This table gives work function and density of states near the Fermi level for 16 films that contain phosphorus. None of these values are measured. They come from PBE calculations carried out in CP2K. We took the structures as relaxed with PBEsol and did not relax them again.

```
crystal            crystal structure                   film  work function (eV)  DOS within 0.2 eV of the Fermi level (states/eV per atom)
MoP2(010)                     Cmc2_1                 22.3 Å                 4.9                                                       0.21
AlIn2P3(10-10)                 P-3m1                  9.8 Å                 4.6                                                       0.27
Lu2BiP(11-20)                   R-3m                  8.0 Å                 3.9                                                       0.29
Pd3P(010)                       Pnma                 11.1 Å                 4.3                                                       0.35
LaIrP(110)                    I4_1md                  5.8 Å                 3.3                                                       0.49
Nb6AsP5(010)                    Imm2                 10.1 Å                 4.7                                                       0.52
Ta2AsP(100)                     Imm2                  8.4 Å                 4.8                                                       0.55
LaRu2P2(101)                  I4/mmm                 11.3 Å                 4.7                                                       0.63
Ta3Mo9P4N8(10-10)                  –  7 Å, P at the surface                 5.1                                                       0.66
MnP(100)                        Pnma                  7.7 Å                 4.6                                                       0.67
ZrVP(100)                       Pnma                  9.8 Å                 4.7                                                       0.68
Co2AsP(010)                   Pmn2_1                 10.4 Å                 4.6                                                       0.70
CoWP(001)                       Pnma                  6.7 Å                 4.3                                                       0.70
MoP(11-20)                   WC type                 11.2 Å                 4.7                                                       0.71
ZrRuP(010)                      Pnma                  3.9 Å                 4.1                                                       0.81
NbPSe(100)                      Immm                  3.4 Å                 4.4                                                       0.83
```

Ta3Mo9P4N8(10-10) has the largest work function in the table (5.1 eV), and LaIrP(110) the smallest (3.3 eV). Sorting the table by work function does not bring the density of states near the Fermi level into any recognizable order. Averaged over the 3 crystals that contain molybdenum, the work function is 4.9 eV. For the remaining crystals the mean is 4.4 eV.